**Crystals of space group I-42m that contain nitrogen: calculated volume per atom and lattice parameter c**

The table below lists the volume per atom and lattice parameter c of 9 crystals of space group I-42m that contain nitrogen, all of which were calculated with r2SCAN in VASP.

```
crystal   volume per atom (Å³)  c (Å)
In4AsPN2                 20.79  10.95
Ga4SbPN2                 17.16  10.28
Ga4AsPN2                 15.98  10.03
Al4AsPN2                 15.17   9.85
Ga3InN4                  12.38   9.22
Al4SeCN2                 13.12   9.21
Al4CSN2                  12.58   9.18
Al4CN2O                  10.77   8.95
GaAl3N4                  10.66   8.80
```

A general tendency emerges from the data, in that a larger lattice parameter c is usually found in crystals with a larger volume per atom. One pair that departs from this trend is Al4SeCN2 and Ga3InN4. Although the volume per atom of Al4SeCN2 is larger (13.12 Å³ compared with 12.38 Å³), its lattice parameter c of 9.21 Å is smaller than the 9.22 Å found for Ga3InN4. The calculated lattice parameter c reaches its largest value for In4AsPN2, namely 10.95 Å, and its smallest for GaAl3N4, namely 8.80 Å.